# Computed maximum gap near the Fermi level and change in volume per atom, point defects in crystals that contain carbon

Here we list 7 point defects in crystals that contain carbon together with their maximum gap near the Fermi level and change in volume per atom. The values are results of PBEsol calculations that we run in ABINIT.

| crystal | crystal structure | defect | max. gap near the Fermi level (eV) | change in volume (%) |
|---|---|---|---|---|
| TiSi5C6 | P3m1 | 20% P | 0.5 | −0.5 |
| TiSiC2 | P3m1 | Al-doped, cell of 36 atoms | 1.1 | 0.1 |
| SiC7 | P-42m | As-doped, −1% biaxial strain in the (001) plane, cell of 32 atoms | 2.4 | 0.7 |
| SiC | zinc blende | Sb-doped, cell of 32 atoms | 1.3 | 2.6 |
| SiSn3C4 | P-43m | P-doped, cell of 32 atoms | 1.2 | 3.3 |
| C | diamond | Si-doped, cell of 32 atoms | 3.6 | 5.0 |
| B4C | R-3m | 8.33% Si | 1.4 | 7.6 |

Most crystals that have a larger maximum gap near the Fermi level also show a larger change in volume per atom. Compare As-doped SiC7 with P-doped SiSn3C4: As-doped SiC7 has the larger maximum gap near the Fermi level, 2.4 eV against 1.2 eV, while its change in volume per atom of 0.7 % is smaller than the 3.3 % of P-doped SiSn3C4. The table places B4C with 8.33% Si at one end of the change in volume per atom range, with 7.6 %, and TiSi5C6 with 20% P at the other, with −0.5 %.